We calculated the minimum direct gaps for 8 crystals that contain zinc with LDA in CP2K 2026.2, and the results are listed below. Before these calculations, the crystal structures had been relaxed with a different method, r2SCAN. One column is different from the rest: the mean atomic mass follows from the formula and is not a calculated result. These results don't tell us which crystals can be made in practice. Some of the crystals here exist only on paper.

```
crystal,minimum direct gap (eV),mean atomic mass (u)
ZnCdHgTe3 (Imm2),0.1,126.86
La2ZnNiO6 (R-3),0.9,49.79
CaMg2ZnCd2Se6 (Cm),1.2,71.06
MgZn7Se2S6 (P3m1),1.3,52.02
Zn6TeS5 (C2),1.4,56.68
ZnMoN2 (P6_3/mmc),1.5,47.34
CaMg2ZnCd2S6 (Cm),1.8,47.60
MgZnO2 (P4mm),2.9,30.42
```

Of all the crystals in the table, MgZnO2 has the largest minimum direct gap, 2.9 eV, and ZnCdHgTe3 has the smallest, 0.1 eV. Crystals with a higher mean atomic mass mostly have a smaller minimum direct gap. The trend is not followed by Zn6TeS5 and La2ZnNiO6. The mean atomic mass of Zn6TeS5 is higher (56.68 u, against 49.79 u for La2ZnNiO6), while the minimum direct gap of Zn6TeS5, at 1.4 eV, is larger than the 0.9 eV of La2ZnNiO6. The crystals that contain magnesium, 4 in all, have a mean minimum direct gap of 1.8 eV, while the other crystals have a mean of 1.0 eV.